Crystals of space group R-3m: volume per atom, formation energy and shear modulus

Using the unnamed code at the LDA level, we obtained the volume per atom, formation energy and shear modulus of 14 crystals of space group R-3m, as listed below.

| crystal | volume per atom (Å³) | formation energy (eV/atom) | shear modulus (GPa) |
|---|---|---|---|
| Tl4C3 | 18.33 | 1.59 | 34 |
| AuPt | 15.60 | 0.03 | 55 |
| Cu4Pt | 11.94 | −0.03 | 82 |
| Sc4C3 | 15.23 | −0.34 | 42 |
| MgSc4Al2Cd | 19.46 | −0.36 | 46 |
| LaCo2Ge | 16.85 | −0.43 | 42 |
| Sn2SeS3 | 23.19 | −0.46 | 27 |
| YTaC2 | 12.59 | −0.58 | 168 |
| Zr5Si2C3 | 14.95 | −0.88 | 120 |
| Sc3In2N5 | 11.40 | −1.34 | 126 |
| Y2ScInN4 | 12.74 | −1.56 | 115 |
| Y2ScGaN4 | 11.95 | −1.60 | 92 |
| Y2ScAlN4 | 11.72 | −1.84 | 122 |
| Na2BrCl | 22.28 | −1.88 | 16 |

At 168 GPa, the shear modulus of YTaC2 is the highest in the table. That of Na2BrCl, 16 GPa, is the lowest. Across the table, shear modulus and volume per atom broadly move in opposite directions. One departure from this trend involves Zr5Si2C3 and Cu4Pt: although the shear modulus of Zr5Si2C3 is higher (120 GPa versus 82 GPa), its volume per atom, 14.95 Å³, is larger than that of Cu4Pt, 11.94 Å³. Of the crystals in the table, 4 contain yttrium. Their mean shear modulus is 124 GPa, whereas that of the others is 59 GPa.